# Calculated elastic constant C12 and longitudinal speed of sound for crystals that contain scandium

Here we collect 10 crystals that contain scandium and list their elastic constant C12 and longitudinal speed of sound. All values were calculated with MACE-MPA-0, using MACE 0.3.16.

| crystal | C12 (GPa) | longitudinal speed of sound (km/s) |
|---|---|---|
| Sc5Ga2N7 (R-3m) | 124.2 | 8.53 |
| Sc2AlGa3N6 (P31m) | 111.9 | 7.14 |
| ScAsO4 (I4_1/a) | 128.4 | 7.00 |
| ScInO3 (R32) | 133.6 | 6.79 |
| ScAlO3 (P3m1) | 98.3 | 6.76 |
| LaLuSc2O6 (P-3m1) | 113.6 | 6.21 |
| LiScPb2O6 (P-31m) | 105.0 | 5.34 |
| Sc2PbB2O7 (R32) | 49.5 | 5.20 |
| ScFeBi2O6 (R3) | 106.8 | 4.68 |
| HoScSb2 (R-3m) | 32.1 | 4.11 |

As a rule, the crystals with a higher elastic constant C12 also have a higher longitudinal speed of sound, though the rule is not strict. The tendency does not hold everywhere. Take ScInO3 and Sc5Ga2N7: ScInO3 has the higher elastic constant C12, 133.6 GPa against 124.2 GPa, but its longitudinal speed of sound of 6.79 km/s is lower than the 8.53 km/s of Sc5Ga2N7. Look also at ScFeBi2O6 and ScAlO3. The elastic constant C12 is higher for ScFeBi2O6, with 106.8 GPa against 98.3 GPa for ScAlO3. The longitudinal speed of sound of ScFeBi2O6, however, is lower: 4.68 km/s for ScFeBi2O6 against 6.76 km/s for ScAlO3. If we sort the table by elastic constant C12, ScInO3 comes out on top with 133.6 GPa and HoScSb2 at the bottom with 32.1 GPa.